The table below lists the band gap, electron affinity, surface energy and ionisation energy of 6 films with (100) faces, calculated with PBE+D3 in CP2K 2026.2.

| crystal | crystal structure | film | band gap (eV) | electron affinity (eV) | surface energy (J/m²) | ionisation energy (eV) |
|---|---|---|---|---|---|---|
| AlNO4(100) | P2_1 | 11.6 Å | 1.9 | 5.7 | -0.43 | 7.59 |
| Bi2SO2(100) | I4/mmm | 7.6 Å | 1.5 | 3.5 | 0.72 | 5.07 |
| Si2Ge3C(100) | Imm2 | 3.6 Å | 0.2 | 4.5 | 0.89 | 4.78 |
| Al2O3(100) | C2/m | 17.4 Å | 4.4 | 2.4 | 0.93 | 6.82 |
| LaCuSeO(100) | P4/nmm | 6.1 Å | 1.0 | 2.3 | 1.03 | 3.28 |
| SnO2(100) | rutile | 11.9 Å | 1.0 | 7.1 | 1.34 | 8.12 |

- The largest electron affinity in the table belongs to SnO2(100), with 7.1 eV. At the other end of the range lies LaCuSeO(100), with 2.3 eV.
- In the majority of cases, the crystals of larger electron affinity are also those of higher ionisation energy.
- An exception is Si2Ge3C(100). Its electron affinity (4.5 eV) is larger than that of Al2O3(100) (2.4 eV), yet its ionisation energy, 4.78 eV, is lower than the 6.82 eV of Al2O3(100).